The table below holds the maximum gap near the Fermi level and defect formation energy of 9 point defects in crystals that contain arsenic, obtained from r2SCAN calculations performed in GPAW.

\begin{tabular}{lrrrr}
\hline
crystal & crystal structure & defect & max. gap near the Fermi level (eV) & defect formation energy (eV) \\
\hline
Mg6SbAs3 & Cm & Mg vacancy (site 1 of 6), cell of 29 atoms & 1.17 & 2.45 \\
In2AsP & P-4m2 & P vacancy, cell of 31 atoms & 0.74 & 3.09 \\
AlInAs2 & Pmn2\_1 & Al-on-In antisite, cell of 32 atoms & 1.23 & -0.45 \\
Al3As2P & I-4m2 & P-on-Al antisite (next to 4 As), cell of 30 atoms & 1.23 & 3.24 \\
In5AsP4 & Cm & In vacancy (site 4 of 5), cell of 29 atoms & 0.85 & 4.88 \\
Al2In3AsP4 & Cm & P interstitial, cell of 31 atoms & 1.00 & 3.67 \\
Al2GaSb2As & Imm2 & Sb-on-As antisite, cell of 30 atoms & 0.95 & 0.53 \\
KSnAs & P6\_3mc & Li interstitial, cell of 25 atoms & 0.75 & 0.66 \\
Al4Sb2AsP & R3m & Sb-on-P antisite, cell of 32 atoms & 0.71 & 0.74 \\
\hline
\end{tabular}

The In vacancy in In5AsP4 has the highest defect formation energy in the table at 4.88 eV, while the Al-on-In antisite in AlInAs2 has the lowest at -0.45 eV. The data give no clear link between the defect formation energy and the maximum gap near the Fermi level. Averaged over the 5 crystals that contain phosphorus, the defect formation energy is 3.12 eV. The remaining crystals average 0.80 eV.

Only neutral defects are treated, with energies computed for exchange of atoms with the pure elements.